Germanium-doped crystals that contain nitrogen: change in volume per atom and distance to the site's neighbours

For 9 germanium-doped crystals that contain nitrogen, the change in volume per atom and distance to the site's neighbours were calculated with PET-OMAD-S, using UPET, and the results are collected in the following table.

\begin{tabular}{lrrrr}
\hline
crystal & crystal structure & defect & change in volume (\%) & mean distance to neighbours (Å) \\
\hline
AlGa5N6 & R3 & Ge-doped, cell of 24 atoms & -0.02 & 1.89 \\
Al5GaP3N3 & Cm & Ge-doped, cell of 36 atoms & 0.80 & 1.97 \\
ScAlN2 & C2/m & Ge-doped, cell of 24 atoms & 1.07 & 2.12 \\
AlGa2As2N & Imm2 & Ge-doped, cell of 30 atoms & 0.12 & 2.37 \\
Al2PN & R3m & Ge-doped, cell of 28 atoms & 0.19 & 2.38 \\
In8As5N3 & I-4m2 & Ge-doped, cell of 32 atoms & -0.09 & 2.60 \\
Ti2GaN & P6\_3/mmc & Ge-doped, cell of 32 atoms & -0.27 & 2.85 \\
Ti2AlN & P6\_3/mmc & Ge-doped, cell of 32 atoms & -0.51 & 2.87 \\
Zr2InN & P6\_3/mmc & Ge-doped, cell of 32 atoms & -1.20 & 3.13 \\
\hline
\end{tabular}

The largest distance to the site's neighbours is found for Ge-doped Zr2InN and the smallest for Ge-doped AlGa5N6. On the whole, the crystals with the larger change in volume per atom are those with the smaller distance to the site's neighbours. An exception is Ge-doped ScAlN2. Its change in volume per atom of 1.07 % exceeds the -0.02 % of Ge-doped AlGa5N6, but its distance to the site's neighbours, 2.12 Å, is larger than that of Ge-doped AlGa5N6, 1.89 Å. Separating the 6 crystals that contain aluminium from the others gives mean distances to the site's neighbours of 2.27 Å and 2.86 Å, respectively.